# Results for crystals of space group Imma: mean nearest-neighbour distance and formation energy

Calculations with MACE-MPA-0 in MACE 0.3.16 provided the mean nearest-neighbour distance and formation energy of the 15 crystals of space group Imma collected in the following table.

| crystal | mean nearest-neighbour distance (Å) | formation energy (eV/atom) |
|---|---|---|
| WMo | 2.74 | 0.00 |
| ZrCrAgS4 | 2.47 | −0.92 |
| Hf2SiN4 | 2.01 | −1.24 |
| Mg2SnO4 | 2.04 | −2.42 |
| HfVMn | 2.62 | −0.27 |
| InGaZnO4 | 2.05 | −1.77 |
| SrRuSe3 | 2.63 | −0.73 |
| BaSnS3 | 2.69 | −1.00 |
| GaInCuO4 | 2.04 | −1.43 |
| HfNbN2 | 2.23 | −1.40 |
| InSn | 3.38 | 0.02 |
| In2TeN | 2.46 | 0.25 |
| LuGaGe | 2.84 | −0.38 |
| Ta2ZnCdO7 | 2.04 | −2.38 |
| VCrSe4 | 2.50 | −0.54 |

In general, the formation energy tends to be higher where the mean nearest-neighbour distance is larger. A counterexample is provided by BaSnS3 and In2TeN. With a mean nearest-neighbour distance of 2.69 Å, BaSnS3 exceeds the 2.46 Å of In2TeN in this respect, yet its formation energy is lower: −1.00 eV/atom, as opposed to 0.25 eV/atom for In2TeN. For Hf2SiN4 the mean nearest-neighbour distance is 2.01 Å and for Ta2ZnCdO7 it is 2.04 Å, almost the same value, while the formation energy amounts to −1.24 eV/atom for the former and −2.38 eV/atom for the latter. The values of the mean nearest-neighbour distance span the interval between 2.01 Å, found for Hf2SiN4, and 3.38 Å, found for InSn.